### Silicon-doped crystals: change in volume per atom and distance to the site's neighbours

All values in the table below are results of calculations with CHGNet 0.3.0 in the chgnet package. They give the change in volume per atom and distance to the site's neighbours of 12 silicon-doped crystals.

| crystal | crystal structure | defect | change in volume (%) | mean distance to neighbours (Å) |
|---|---|---|---|---|
| Ca3SnO | Pm-3m | Si-doped, cell of 40 atoms | −0.8 | 3.38 |
| CaCd2P2 | P-3m1 | Si-doped, cell of 30 atoms | 0.1 | 2.82 |
| Ga3In2Sb5 | C2 | Si-doped, cell of 30 atoms | −0.4 | 2.63 |
| In7As4P3 | R3 | Si-doped, cell of 28 atoms | 0.1 | 2.54 |
| Ga2In3As2P3 | Cm | Si-doped, cell of 30 atoms | 0.4 | 2.51 |
| Al3InSb2As2 | C2 | Si-doped, cell of 32 atoms | −1.4 | 2.50 |
| AlGa2As3 | Cmc2_1 | Si-doped, cell of 24 atoms | 0.0 | 2.45 |
| GaP | wurtzite | Si-doped, cell of 36 atoms | −0.7 | 2.28 |
| GaCuS2 | I-42d | Si-doped, cell of 32 atoms | −0.7 | 2.17 |
| Al3GaO6 | R3 | Si-doped, cell of 40 atoms | −0.4 | 1.86 |
| Ga2InN3 | P3m1 | Si-doped, cell of 24 atoms | −1.8 | 1.80 |
| AlPO4 | I-4 | Si-doped, cell of 30 atoms | 5.4 | 1.62 |

The largest distance to the site's neighbours in the table belongs to Si-doped Ca3SnO, with 3.38 Å, and the smallest to Si-doped AlPO4, with 1.62 Å. No systematic dependence of the distance to the site's neighbours on the change in volume per atom can be discerned among the crystals listed.